For this report I calculated the minimum optical phonon frequency, bulk modulus and elastic constant C33 of 13 crystals of space group I4/mmm with PET-OMAD-S, using UPET 0.3.1, and the results are collected in the table.

```
crystal	min. optical phonon at Γ (cm⁻¹)	bulk modulus (GPa)	C33 (GPa)
TlCu2Se2	38	44.26	56.69
SnPb4Se5	-34	48.21	124.90
Hg5Te4Se	11	52.81	92.31
LaC2	173	101.63	317.27
AlAg8	88	113.93	146.27
Sc2AlC2	186	126.72	324.90
ScAu2	98	128.81	244.84
ZrAu2	109	152.69	267.00
LuRu2Si2	79	158.99	236.47
Zr2TiC3	167	217.81	491.07
Hf3BC2	111	220.11	485.80
Hf2TiC3	125	231.49	517.67
Ta4VC5	79	299.17	586.93
```

I found the highest elastic constant C33 for Ta4VC5, at 586.93 GPa, while the lowest belongs to TlCu2Se2, at 56.69 GPa. Crystals with a higher elastic constant C33 mostly have a higher bulk modulus as well, though this is a tendency and not a strict rule. For LaC2 and LuRu2Si2, the relation is reversed. The elastic constant C33 of LaC2 is higher (317.27 GPa against 236.47 GPa), but its bulk modulus is lower (101.63 GPa against 158.99 GPa).

Where the table gives a negative phonon frequency, the frequency is really imaginary. I take this to mean that the structure is not stable in this form.